For this report, 13 crystals that contain carbon were studied. Their minimum direct gaps, as calculated with TASK in GPAW, are shown in the table. For the relaxation of the crystal structures, PBE was used, a different method from the one behind these values. The mean atomic mass is included for comparison. It is found from the formula rather than from the calculations.

```
crystal            mean atomic mass (u)  minimum direct gap (eV)
HfC (zinc blende)                 95.25                     0.94
SnC (zinc blende)                 65.36                     1.10
SnC (P3m1)                        65.36                     1.18
SiPbC2 (P3m1)                     64.83                     0.51
SiSnC2 (P3m1)                     42.70                     2.55
SrCN2 (R-3m)                      31.91                     5.93
TiC (zinc blende)                 29.94                     1.03
TiSiC2 (R3m)                      24.99                     1.97
SiC (wurtzite)                    20.05                     5.05
SiC (P6_3mc)                      20.05                     4.20
Si3CO8 (C2/m)                     18.69                     4.31
MgCN2 (R-3m)                      16.08                     6.35
BC2N (Pmm2)                       12.21                     2.27
```

Crystals with a larger minimum direct gap mostly have a lower mean atomic mass, although this is a tendency and not a strict rule. An exception is SrCN2: its minimum direct gap is larger than that of BC2N (5.93 eV against 2.27 eV), yet its mean atomic mass is higher (31.91 u against 12.21 u).